Maximum gap near the Fermi level, distance to the site's neighbours and maximum atomic spin moment across point defects in crystals that contain oxygen

Below are 10 point defects in crystals that contain oxygen. For each one, the table gives maximum gap near the Fermi level, distance to the site's neighbours and maximum atomic spin moment. The values come from PBEsol calculations in VASP.

```
crystal    crystal structure                                                                defect  max. gap near the Fermi level (eV)  mean distance to neighbours (Å)  max. spin moment of an atom (μB)
LaAlO3                  Imma                                                                25% Ce                                 3.4                             2.67                              0.98
AlInCdO4                 R3m  Hg-doped, +1.5% biaxial strain in the (0001) plane, cell of 28 atoms                                 0.6                             2.30                              0.15
MgZnO2                 P-4m2                                            Ag-doped, cell of 32 atoms                                 1.0                             2.18                              0.31
Mg5ZnO6                 C2/m                                                                20% Cu                                 1.5                             2.13                              0.57
HfTiO4              P2_12_12                                            Ta-doped, cell of 24 atoms                                 2.8                             1.99                              0.26
LuScTa2O8                 P2                                             W-doped, cell of 24 atoms                                 3.2                             1.98                              0.66
ZnCdSn2O6                 R3                                            Al-doped, cell of 40 atoms                                 1.3                             1.95                              0.09
Al2O3                   C2/m                                                               16.7% N                                 2.5                             1.85                              0.52
MgCrO4                  Cmcm                                                              16.7% Nb                                 2.2                             1.84                              0.20
SiO2                    Ima2                                                               6.25% N                                 4.1                             1.70                              0.53
```

Compare maximum atomic spin moment and maximum gap near the Fermi level. In most cases, the crystal with the larger maximum atomic spin moment also has the larger maximum gap near the Fermi level. Mg5ZnO6 with 20% Cu and Ta-doped HfTiO4 are one exception. The maximum atomic spin moment of Mg5ZnO6 with 20% Cu is larger (0.57 μB against 0.26 μB). But its maximum gap near the Fermi level is smaller (1.5 eV against 2.8 eV).

The same happens with Ag-doped MgZnO2 and MgCrO4 with 16.7% Nb. Here Ag-doped MgZnO2 has a larger maximum atomic spin moment of 0.31 μB, while MgCrO4 with 16.7% Nb has 0.20 μB. Still, the maximum gap near the Fermi level of Ag-doped MgZnO2 is smaller: 1.0 eV, compared with 2.2 eV for MgCrO4 with 16.7% Nb. For the 3 crystals that contain zinc, the mean maximum gap near the Fermi level comes to 1.3 eV. For all other crystals, it comes to 2.7 eV.